## Worked example: density and longitudinal speed of sound of crystals of space group R-3

In this exercise we look at 10 crystals of space group R-3. For each one, the density and longitudinal speed of sound were calculated with r2SCAN, using VASP 6.6.1.

| crystal | density (g/cm³) | longitudinal speed of sound (km/s) |
|---|---|---|
| PdPt3Te8 | 9.662 | 3.73 |
| PdPt3Se8 | 9.254 | 4.05 |
| SnPbO3 | 7.229 | 3.04 |
| BaSnO3 | 6.225 | 5.03 |
| KTaO3 | 5.825 | 4.79 |
| Te | 5.751 | 2.12 |
| CaSnO3 | 5.099 | 6.57 |
| YScO3 | 4.610 | 7.55 |
| C | 3.538 | 17.15 |
| Si | 2.570 | 8.49 |

The longitudinal speed of sound ranges from 2.12 km/s for Te up to 17.15 km/s for C. As a rule, a higher density tends to come with a lower longitudinal speed of sound in this table, though not in every case. An exception appears with PdPt3Se8 and Te. Although PdPt3Se8 has the higher density (9.254 g/cm³ against 5.751 g/cm³), its longitudinal speed of sound of 4.05 km/s is higher than the 2.12 km/s of Te.